Table of ionisation energy, minimum direct gap and mean nearest-neighbour distance, films with (100) faces

Below, 17 films with (100) faces with their ionisation energy, minimum direct gap and mean nearest-neighbour distance, each value calculated at the LDA level in CP2K.

| crystal | crystal structure | film | ionisation energy (eV) | minimum direct gap (eV) | mean nearest-neighbour distance (Å) |
|---|---|---|---|---|---|
| GePbTe2(100) | – | 12 Å, Pb at the surface | 4.210 | 0.67 | 2.881 |
| Sc2GeTe4(100) | I-4m2 | 8.7 Å | 4.934 | 0.57 | 2.765 |
| Sc2GeTe3Se(100) | Imm2 | 8.6 Å | 4.816 | 0.47 | 2.659 |
| Sc2GeTe2Se2(100) | Imm2 | 5.6 Å | 4.886 | 1.07 | 2.585 |
| In3SbAsP(100) | Imm2 | 4.3 Å | 4.899 | 0.97 | 2.558 |
| Sn2SeS(100) | Pmn2_1 | 6.2 Å | 5.178 | 0.85 | 2.521 |
| Al3AsP2(100) | Pmn2_1 | 3.9 Å | 6.064 | 2.32 | 2.295 |
| ZrO2(100) | P4_2/nmc | 9.0 Å | 5.478 | 3.03 | 2.044 |
| Sc2AlN3(100) | C2/m | 9.2 Å | 4.340 | 1.09 | 2.028 |
| Si2Ge2SnC(100) | Imm2 | 3.8 Å | 5.079 | 1.22 | 2.013 |
| KLaTi2O6(100) | I-42m | 8.2 Å | 6.502 | 2.34 | 1.980 |
| LaAlO3(100) | I4/mcm | 10.8 Å | 6.555 | 3.50 | 1.955 |
| Al2O3(100) | C2/m | 11.5 Å | 7.153 | 4.72 | 1.772 |
| SiGeO4(100) | P-42_1m | 6.5 Å | 8.867 | 3.24 | 1.748 |
| SnSiO4(100) | Pmn2_1 | 5.9 Å | 7.968 | 1.59 | 1.747 |
| SiO2(100) | rutile | 12.7 Å | 9.023 | 4.86 | 1.733 |
| HgSO4(100) | Pmn2_1 | 13.1 Å | 7.793 | 1.92 | 1.610 |

Ionisation energy and mean nearest-neighbour distance run against each other here: a higher ionisation energy mostly comes with a smaller mean nearest-neighbour distance. Compare Sc2GeTe4(100) with Sc2AlN3(100): ionisation energy 4.934 eV against 4.340 eV, so Sc2GeTe4(100) has the higher ionisation energy. Its mean nearest-neighbour distance, 2.765 Å, is still larger than the 2.028 Å of Sc2AlN3(100). The mean nearest-neighbour distance of GePbTe2(100) is the largest in the set (2.881 Å), and that of HgSO4(100) is the smallest (1.610 Å).